# Computed density of states near the Fermi level and work function across films with (10-10) faces

Collected below are 11 films with (10-10) faces and their density of states near the Fermi level and work function, each value the result of a PBEsol calculation in GPAW.

| crystal | crystal structure | film | DOS within 0.2 eV of the Fermi level (states/eV per atom) | work function (eV) |
|---|---|---|---|---|
| HfTa2N3(10-10) | – | 8 Å, Hf at the surface | 0.35 | 3.9 |
| Al2InNiCu2(10-10) | – | 7 Å, In at the surface | 0.38 | 4.4 |
| Al9Cu7Ru2(10-10) | – | 7 Å, Ru at the surface | 0.45 | 4.3 |
| HfTi2N3(10-10) | P-3m1 | 5.3 Å | 0.52 | 4.1 |
| Ni3Te2S(10-10) | – | 10 Å, S at the surface | 0.66 | 5.3 |
| YGaPt(10-10) | P-62m | 18.9 Å | 0.70 | 3.4 |
| SrCaMg4(10-10) | P6_3mc | 16.5 Å | 0.79 | 3.0 |
| Ti2ReMoSi2(10-10) | – | 8 Å, Mo at the surface | 0.92 | 4.5 |
| Hf2S(10-10) | P6_3/mmc | 5.8 Å | 1.22 | 4.0 |
| TiPdGe(10-10) | P-62m | 3.8 Å | 1.31 | 4.7 |
| YMg2(10-10) | P6_3/mmc | 5.2 Å | 1.34 | 3.4 |

YMg2(10-10) tops the list for density of states near the Fermi level with 1.34 states/eV per atom, while HfTa2N3(10-10) comes last with 0.35 states/eV per atom. Set side by side, the densities of states near the Fermi level and work functions in the table do not follow each other in any obvious way.